Calculated distance to the site's neighbours and density of states near the Fermi level of point defects in crystals that contain sulfur

For 11 point defects in crystals that contain sulfur, the distance to the site's neighbours and density of states near the Fermi level were calculated with PBE using VASP, and the results are collected below.

```json
[
  {"crystal": "Zr2CS", "crystal structure": "P6_3/mmc", "defect": "B-doped, cell of 32 atoms", "mean distance to neighbours (Å)": 2.37, "DOS within 0.4 eV of the Fermi level (states/eV per atom)": 0.2},
  {"crystal": "Ti2CS", "crystal structure": "P6_3/mmc", "defect": "As-doped, cell of 32 atoms", "mean distance to neighbours (Å)": 2.41, "DOS within 0.4 eV of the Fermi level (states/eV per atom)": 0.4},
  {"crystal": "AgOsS3", "crystal structure": "R3c", "defect": "Ru-doped, cell of 30 atoms", "mean distance to neighbours (Å)": 2.42, "DOS within 0.4 eV of the Fermi level (states/eV per atom)": 0.7},
  {"crystal": "ZrSnSe2S2", "crystal structure": "–", "defect": "8.33% Cl, sheet", "mean distance to neighbours (Å)": 2.84, "DOS within 0.4 eV of the Fermi level (states/eV per atom)": 0.1},
  {"crystal": "CuS2", "crystal structure": "Pa-3", "defect": "6.25% Te", "mean distance to neighbours (Å)": 2.37, "DOS within 0.4 eV of the Fermi level (states/eV per atom)": 0.5},
  {"crystal": "ReMoS4", "crystal structure": "–", "defect": "16.7% Bi, sheet", "mean distance to neighbours (Å)": 2.75, "DOS within 0.4 eV of the Fermi level (states/eV per atom)": 0.3},
  {"crystal": "NbMoS4", "crystal structure": "–", "defect": "16.7% Bi, sheet", "mean distance to neighbours (Å)": 2.69, "DOS within 0.4 eV of the Fermi level (states/eV per atom)": 0.4},
  {"crystal": "Co3S4", "crystal structure": "Fd-3m", "defect": "6.25% Se", "mean distance to neighbours (Å)": 2.35, "DOS within 0.4 eV of the Fermi level (states/eV per atom)": 0.6},
  {"crystal": "Mg2Cd4Se3S3", "crystal structure": "P-3m1", "defect": "I-doped, cell of 36 atoms", "mean distance to neighbours (Å)": 3.02, "DOS within 0.4 eV of the Fermi level (states/eV per atom)": 0.1},
  {"crystal": "Cd2SeS", "crystal structure": "R-3m", "defect": "14.3% Cl", "mean distance to neighbours (Å)": 2.95, "DOS within 0.4 eV of the Fermi level (states/eV per atom)": 0.1},
  {"crystal": "Hf2Te3S3", "crystal structure": "–", "defect": "16.7% Se, sheet", "mean distance to neighbours (Å)": 2.77, "DOS within 0.4 eV of the Fermi level (states/eV per atom)": 0.2}
]
```

In most cases, the larger the distance to the site's neighbours, the lower the density of states near the Fermi level. NbMoS4 with 16.7% Bi runs against this trend: its distance to the site's neighbours is larger than that of B-doped Zr2CS (2.69 Å against 2.37 Å), yet its density of states near the Fermi level is higher (0.4 states/eV per atom against 0.2 states/eV per atom). The mean distance to the site's neighbours is 2.94 Å among the 3 crystals that contain selenium and 2.52 Å among the rest.